This table covers 6 crystals of two elements. It shows elastic constant C13, volume per atom, elastic constant C44 and elastic constant C33. These were computed with PBE, using CP2K.

```
crystal,structure,C13 (GPa),volume per atom (Å³),C44 (GPa),C33 (GPa)
ZnCl2,I-42d,7.3,28.628,8.2,18
Ge3C,P3m1,38.6,17.835,51.2,214
Si2Sn,I-4m2,41.9,25.303,52.6,108
WPb2,P6_422,77.5,22.848,32.9,178
CrSi2,P6_222,105.0,11.849,154.8,407
MoP,WC type,149.0,14.544,169.4,491
```

The volume per atom ranges from 11.849 Å³ for CrSi2 to 28.628 Å³ for ZnCl2. Compare volume per atom and elastic constant C33. In most cases, the crystal with the larger volume per atom has the lower elastic constant C33. MoP and CrSi2 are one exception. The volume per atom of MoP is larger (14.544 Å³ against 11.849 Å³). But its elastic constant C33 is higher (491 GPa against 407 GPa).